Computed Fermi velocity and density for a set of crystals of two elements

What follows is a table of Fermi velocity and density for 13 crystals of two elements, computed with VASP 6.6.1 at the r2SCAN+D4 level. The mean atomic mass in the table is not a result of the calculations but follows directly from the chemical formula.

| crystal | structure | mean Fermi velocity (×10⁵ m/s) | density (g/cm³) | mean atomic mass (u) |
|---|---|---|---|---|
| CuAu3 | Cu3Au type | 8.925 | 17.0 | 163.61 |
| In2Au | antifluorite | 11.973 | 10.1 | 142.20 |
| CaTl | CsCl type | 10.029 | 7.1 | 122.23 |
| Ga2Au | antifluorite | 11.648 | 10.0 | 112.14 |
| InAg | P4/mmm | 12.220 | 9.2 | 111.34 |
| MgAu | CsCl type | 14.095 | 10.7 | 110.64 |
| InSe | NiAs type | 8.074 | 6.4 | 96.90 |
| MgAg | CsCl type | 13.406 | 6.2 | 66.09 |
| SrMg | CsCl type | 5.213 | 2.5 | 55.96 |
| Li3Au | Fm-3m | 7.682 | 6.0 | 54.45 |
| AlAs | rock salt | 7.491 | 4.7 | 50.95 |
| Ca3Ga | Fm-3m | 3.895 | 2.6 | 47.49 |
| SiC | WC type | 11.364 | 3.7 | 20.05 |

Looking at the density and the Fermi velocity side by side, the two tend to increase together: a higher density mostly comes with a higher Fermi velocity. One departure from this trend is CuAu3: its density of 17.0 g/cm³ is higher than that of MgAg (6.2 g/cm³), yet its Fermi velocity, 8.925 ×10⁵ m/s, is lower than the 13.406 ×10⁵ m/s of MgAg. The Fermi velocity ranges from 3.895 ×10⁵ m/s for Ca3Ga up to 14.095 ×10⁵ m/s for MgAu.